We calculated the distance to the site's neighbours, maximum gap near the Fermi level, substitution energy and change in volume per atom of 9 silicon-doped crystals that contain nitrogen with PBEsol, using VASP, and collect the values below.

<table>
<tr><th>crystal</th><th>crystal structure</th><th>defect</th><th>mean distance to neighbours (Å)</th><th>max. gap near the Fermi level (eV)</th><th>substitution energy (eV)</th><th>change in volume (%)</th></tr>
<tr><td>YSc3AlN5</td><td>Cm</td><td>Si-doped, cell of 30 atoms</td><td>2.51</td><td>0.32</td><td>7.0</td><td>4.699</td></tr>
<tr><td>Al5GaN6</td><td>P31m</td><td>Si-doped, cell of 36 atoms</td><td>2.26</td><td>1.38</td><td>7.7</td><td>4.816</td></tr>
<tr><td>ScGaInN3</td><td>P3m1</td><td>Si-doped, cell of 24 atoms</td><td>2.03</td><td>1.10</td><td>0.2</td><td>-1.143</td></tr>
<tr><td>AlGa5PN5</td><td>R3</td><td>Si-doped, cell of 24 atoms</td><td>1.88</td><td>1.38</td><td>0.3</td><td>-0.060</td></tr>
<tr><td>V3Ga3N8</td><td>Pm</td><td>Si-doped, cell of 28 atoms</td><td>1.85</td><td>0.35</td><td>1.6</td><td>1.701</td></tr>
<tr><td>GaAlN2</td><td>P3m1</td><td>Si-doped, cell of 48 atoms</td><td>1.80</td><td>2.32</td><td>2.4</td><td>0.268</td></tr>
<tr><td>GaAl3N4</td><td>P3m1</td><td>Si-doped, cell of 32 atoms</td><td>1.77</td><td>3.37</td><td>0.8</td><td>-0.255</td></tr>
<tr><td>NaPN2</td><td>I-42d</td><td>Si-doped, cell of 32 atoms</td><td>1.72</td><td>4.65</td><td>0.8</td><td>1.860</td></tr>
<tr><td>P3N5</td><td>Imm2</td><td>Si-doped, cell of 32 atoms</td><td>1.70</td><td>2.53</td><td>0.5</td><td>0.793</td></tr>
</table>

Crystals with a larger maximum gap near the Fermi level mostly have a smaller distance to the site's neighbours. Si-doped Al5GaN6 and Si-doped V3Ga3N8 go against this tendency. Si-doped Al5GaN6 has the larger maximum gap near the Fermi level (1.38 eV against 0.35 eV), yet its distance to the site's neighbours, 2.26 Å, is larger than that of Si-doped V3Ga3N8, 1.85 Å.

Energies below refer to neutral defects, with atoms added or removed by exchange with the pure elements.